Calculated distance to the site's neighbours, change in volume per atom and density of states near the Fermi level of point defects in crystals that contain iron

For 9 point defects in crystals that contain iron we calculated the distance to the site's neighbours, change in volume per atom and density of states near the Fermi level with PBEsol, running VASP, and the results are summarised below.

```
crystal    crystal structure                                            defect  mean distance to neighbours (Å)  change in volume (%)  DOS within 0.4 eV of the Fermi level (states/eV per atom)
BaFe2As2              I4/mmm                         P-doped, cell of 25 atoms                             2.17                  −0.8                                                       0.72
Zr2V3Fe                 R-3m                                            25% Sc                             3.00                  −0.5                                                       1.07
FeB4                    Pnnm                                           12.5% C                             1.90                  −1.4                                                       0.47
FeNi2                 I4/mmm                                            20% Co                             2.45                  −0.4                                                       1.01
FeNi                  P4/mmm  25% Pt, +0.75% biaxial strain in the (001) plane                             2.53                   4.7                                                       0.80
Fe2Ni3Pt3               P4mm                                          16.7% Au                             2.65                   3.5                                                       1.01
Fe3Ni5Pt4               Pmmm                                            25% Zn                             2.58                  −1.6                                                       0.94
InFeNi6               P4/mmm                                          4.17% Co                             2.60                   0.0                                                       0.89
Li2MnFeO4               Pmm2                                          12.5% Mg                             2.05                   5.5                                                       0.38
```

Zr2V3Fe with 25% Sc has the highest density of states near the Fermi level in the table (1.07 states/eV per atom), and Li2MnFeO4 with 12.5% Mg the lowest density of states near the Fermi level (0.38 states/eV per atom). The density of states near the Fermi level generally follows the distance to the site's neighbours: where one is larger, the other is usually higher.

Compare InFeNi6 with 4.17% Co and FeNi2 with 20% Co: 2.60 Å against 2.45 Å for the distance to the site's neighbours, but 0.89 states/eV per atom against 1.01 states/eV per atom for the density of states near the Fermi level, so the density of states near the Fermi level of InFeNi6 with 4.17% Co is lower despite its larger distance to the site's neighbours. Of the crystals listed, 5 contain nickel. Their mean density of states near the Fermi level is 0.93 states/eV per atom, compared with 0.66 states/eV per atom for the rest.